The numbers in this table are calculated, not measured: formation energy, volume per atom and density for 18 crystals that contain germanium, from rVV10 runs in the unnamed plane-wave code. The mean atomic mass is not a calculated result. It follows directly from the formula.

```
crystal               formation energy (eV/atom)  volume per atom (Å³)  mean atomic mass (u)  density (g/cm³)
GeSnC2 (P-6m2)                              1.15                  18.3                 53.84              4.9
SnGeSiC (P3m1)                              0.45                  18.9                 57.86              5.1
Si6GeSn2PbC6 (Pm)                           0.30                  16.1                 47.36              4.9
GaGe2SbTe2Se3 (P3m1)                       −0.20                  26.9                 92.10              5.7
GeBi4Te7 (P-3m1)                           −0.21                  34.8                150.15              7.2
Ge3PbSe4 (Pm)                              −0.26                  27.4                 92.62              5.6
GePb3Se4 (C2/m)                            −0.32                  31.0                126.26              6.8
GaInGe2Se5 (P3m1)                          −0.34                  24.3                 80.52              5.5
GePS3 (Pc)                                 −0.38                  22.9                 39.96              2.9
VGe2PS5 (P3m1)                             −0.41                  19.5                 43.05              3.7
GeSn2Pb5Te2Se6 (Cm)                        −0.42                  30.8                129.69              7.0
Cu3GeO4 (Cm)                               −0.71                  11.6                 40.91              5.8
GeSn3I8 (R-3m)                             −0.84                  40.5                120.33              4.9
ScInGe2S5 (P3m1)                           −0.89                  22.5                 51.70              3.8
Cd5Ge3O8 (Cm)                              −1.03                  17.3                 56.75              5.4
Sc2Ge2Se2S3 (P3m1)                         −1.16                  22.5                 54.37              4.0
ZnGe2SnO5 (P3m1)                           −1.26                  15.1                 45.48              5.0
ZnSiGe2O5 (P3m1)                           −1.41                  13.3                 35.41              4.4
```

GeSn3I8 comes out with the largest volume per atom, 40.5 Å³. The smallest volume per atom belongs to Cu3GeO4, at 11.6 Å³. Roughly speaking, mean atomic mass follows volume per atom: a larger volume per atom mostly goes with a higher mean atomic mass. GePS3 and Cd5Ge3O8 don't fit this. The volume per atom of GePS3 is larger (22.9 Å³ vs. 17.3 Å³), but its mean atomic mass of 39.96 u is lower than the 56.75 u of Cd5Ge3O8. Splitting the table: the 4 crystals that contain oxygen average 14.3 Å³ in volume per atom, the rest 25.5 Å³.